Fermi velocity, density of states near the Fermi level, bulk modulus and shear modulus of crystals of four elements

Below are Fermi velocity, density of states near the Fermi level, bulk modulus and shear modulus for 9 crystals of four elements. They come from calculations with PBEsol, carried out in the unnamed code.

```
crystal	structure	mean Fermi velocity (×10⁵ m/s)	DOS within 0.2 eV of the Fermi level (states/eV per atom)	bulk modulus (GPa)	shear modulus (GPa)
TiNbSiGe	Cmm2	4.1	0.513	150.54	67
HfAlCoRh	P4mm	3.6	0.528	190.29	63
TiNbAsC	P4/mmm	5.5	0.541	193.88	109
TiNbRuMo	F-43m	4.0	0.752	229.06	98
VWSiC	Pmm2	2.8	0.566	238.59	101
CrCoRuSi	F-43m	2.0	0.572	261.47	79
TaMoCO	P3m1	3.8	0.517	271.90	102
TaVRuW	F-43m	3.0	0.613	273.14	109
NbVBC	R3m	3.7	0.472	278.34	171
```

There is a tendency for shear modulus and bulk modulus to go up together, with some exceptions. The tendency does not hold for TiNbAsC and CrCoRuSi. Although TiNbAsC has the higher shear modulus, 109 GPa compared with 79 GPa, its bulk modulus of 193.88 GPa is lower than the 261.47 GPa of CrCoRuSi. The highest bulk modulus in the table belongs to NbVBC (278.34 GPa), the lowest to TiNbSiGe (150.54 GPa). The 3 crystals that contain titanium have a mean bulk modulus of 191.16 GPa, the others one of 252.29 GPa.